For 11 crystals that contain sulfur, the minimum direct gaps given here were calculated with HSE06@PBE, using GPAW 26.7.0. The calculations start from structures that had already been relaxed at the PBE level. No calculation enters the mean atomic mass, which is determined by the formula of each crystal.

```json
[
  {"crystal": "GeSnTeS", "structure": "R3m", "minimum direct gap (eV)": 0.678, "mean atomic mass (u)": 87.75},
  {"crystal": "Pb3SeS2", "structure": "Imm2", "minimum direct gap (eV)": 0.837, "mean atomic mass (u)": 127.45},
  {"crystal": "Pb2TeS", "structure": "R-3m", "minimum direct gap (eV)": 1.016, "mean atomic mass (u)": 143.51},
  {"crystal": "GaInS3", "structure": "R32", "minimum direct gap (eV)": 1.193, "mean atomic mass (u)": 56.14},
  {"crystal": "ZnCdHgS3", "structure": "Cm", "minimum direct gap (eV)": 1.556, "mean atomic mass (u)": 79.09},
  {"crystal": "Mg2Zn3SnSe3S3", "structure": "P31m", "minimum direct gap (eV)": 1.680, "mean atomic mass (u)": 58.05},
  {"crystal": "NaS2N", "structure": "Imm2", "minimum direct gap (eV)": 1.815, "mean atomic mass (u)": 25.28},
  {"crystal": "MgZnS2", "structure": "R-3m", "minimum direct gap (eV)": 2.498, "mean atomic mass (u)": 38.45},
  {"crystal": "BaCdSO", "structure": "R3m", "minimum direct gap (eV)": 2.679, "mean atomic mass (u)": 74.45},
  {"crystal": "KNa2PS4", "structure": "I-42m", "minimum direct gap (eV)": 3.771, "mean atomic mass (u)": 30.54},
  {"crystal": "ZnSO4", "structure": "Pnma", "minimum direct gap (eV)": 5.934, "mean atomic mass (u)": 26.91}
]
```

At the upper end of the minimum direct gap values stands ZnSO4, with 5.934 eV. At the lower end stands GeSnTeS, with 0.678 eV. The minimum direct gap and the mean atomic mass tend to move in opposite directions: where the minimum direct gap is larger, the mean atomic mass is mostly lower. One departure from this pattern concerns Pb2TeS and GeSnTeS. The minimum direct gap of Pb2TeS is larger (1.016 eV against 0.678 eV), while its mean atomic mass is higher (143.51 u against 87.75 u).